Calculated density and volume per atom for crystals of space group P6_3/mmc that contain nitrogen

For 8 crystals of space group P6_3/mmc that contain nitrogen, the density and volume per atom were calculated with LDA in SIESTA 5.4.2 and are given in the table. The mean atomic mass column follows directly from the formula, not from the calculations.

```
crystal  density (g/cm³)  mean atomic mass (u)  volume per atom (Å³)
Na3N                 2.3                  20.7                  15.2
BN                   2.4                  12.4                   8.5
CaCN2                2.4                  20.0                  13.8
SnCN2                4.2                  39.7                  15.7
CaCuN                5.2                  39.2                  12.6
Zr4AlN3              6.6                  54.2                  13.7
Ti2InN               6.8                  56.1                  13.7
WMoN2               13.1                  77.0                   9.8
```

The density ranges from 2.3 g/cm³ for Na3N to 13.1 g/cm³ for WMoN2. Crystals with a higher density tend to have a higher mean atomic mass as well. An exception is BN: its density is higher than that of Na3N (2.4 g/cm³ against 2.3 g/cm³), yet its mean atomic mass is lower (12.4 u against 20.7 u). For Na3N, heavier atoms are combined with a lower density than for BN. The explanation lies in the volume per atom, which is 15.2 Å³ for Na3N and only 8.5 Å³ for BN.